For 14 crystals of two elements, the band gap, effective hole mass and mean nearest-neighbour distance were calculated with r2SCAN in VASP. The values are given below.

```
crystal            band gap (eV)  hole mass (mₑ)  mean nearest-neighbour distance (Å)
Ga3Os (P4_2/mnm)           0.894           0.392                                2.453
Si7Ge3 (I-4m2)             0.599           0.192                                2.377
BeS (zinc blende)          3.604           0.468                                2.110
TiO2 (C2/m)                3.191           3.765                                1.856
MgSe (P6_3mc)              3.345           0.631                                2.571
Si3Ge2 (Imm2)              0.591           0.179                                2.384
HfO2 (fluorite)            4.364           0.711                                2.179
KBr (rock salt)            5.068           1.404                                3.304
Ga4Br7 (R-3m)              2.401           2.473                                2.566
Li3As (P6_3/mmc)           1.006           0.549                                2.535
SnO2 (rutile)              1.732           1.409                                2.062
Si13Ge (Cm)                0.765           0.213                                2.356
Nb2O5 (Pbam)               3.025           4.336                                1.848
Si15Ge (Amm2)              0.762           0.213                                2.355
```

The effective hole mass and the band gap tend to increase together. SnO2 and BeS run against this. SnO2 has the larger effective hole mass (1.409 mₑ against 0.468 mₑ), but its band gap, 1.732 eV, is smaller than the 3.604 eV of BeS. For KBr and SnO2, the effective hole masses nearly coincide at 1.404 mₑ and 1.409 mₑ, whereas the band gap is 5.068 eV for KBr and 1.732 eV for SnO2.